### Calculated values: defect formation energy, density of states near the Fermi level and outward shift of the neighbours of point defects in crystals that contain titanium

For 11 point defects in crystals that contain titanium, the defect formation energy, density of states near the Fermi level and outward shift of the neighbours were computed with PBE using GPAW, and the results are given in the table.

| crystal | crystal structure | defect | defect formation energy (eV) | DOS within 0.4 eV of the Fermi level (states/eV per atom) | mean outward shift of neighbours (Å) |
|---|---|---|---|---|---|
| TiNbC2 | R-3m | Ti-on-Nb antisite, cell of 28 atoms | −0.515 | 0.3 | −0.02 |
| Hf2TiC3 | P-3m1 | Ti-on-Hf antisite, cell of 24 atoms | 0.414 | 0.2 | −0.04 |
| Ti4Si3Ge | Fmmm | Ti vacancy (site 2 of 2), cell of 31 atoms | 1.544 | 0.7 | −0.03 |
| Ti4H5 | P-42m | Ti vacancy, cell of 35 atoms | 1.556 | 0.5 | −0.13 |
| TiCoSi2Ge2 | R3m | Co-on-Ti antisite, cell of 24 atoms | 1.634 | 0.5 | −0.04 |
| ZrTiSi4 | Amm2 | Ti vacancy, cell of 29 atoms | 2.793 | 0.3 | −0.09 |
| Ti5Te4 | I4/m | Te vacancy, cell of 26 atoms | 3.557 | 1.0 | 0.01 |
| Ti2SnC | P6_3/mmc | Ti vacancy, cell of 31 atoms | 3.762 | 0.4 | 0.09 |
| Ti4InSbC2 | P-6m2 | Ti vacancy (site 2 of 2), cell of 31 atoms | 4.455 | 0.6 | 0.09 |
| HfTi2C3 | P-3m1 | Ti vacancy, cell of 23 atoms | 8.946 | 0.3 | 0.07 |
| Hf3TiC4 | R-3m | Hf vacancy (site 1 of 2), cell of 31 atoms | 9.262 | 0.3 | 0.08 |

The highest defect formation energy belongs to the Hf vacancy in Hf3TiC4 (9.262 eV), the lowest to the Ti-on-Nb antisite in TiNbC2 (−0.515 eV). Crystals with a larger outward shift of the neighbours generally have a higher defect formation energy as well. Compared with the Ti vacancy in ZrTiSi4, the Ti-on-Nb antisite in TiNbC2 has a larger outward shift of the neighbours (−0.02 Å versus −0.09 Å) but a lower defect formation energy (−0.515 eV versus 2.793 eV), contrary to the general pattern. Averaged over the 3 crystals that contain hafnium, the defect formation energy is 6.207 eV. The remaining crystals give a mean of 2.348 eV. For the neutral defects listed, energies refer to exchange of atoms with the pure elements.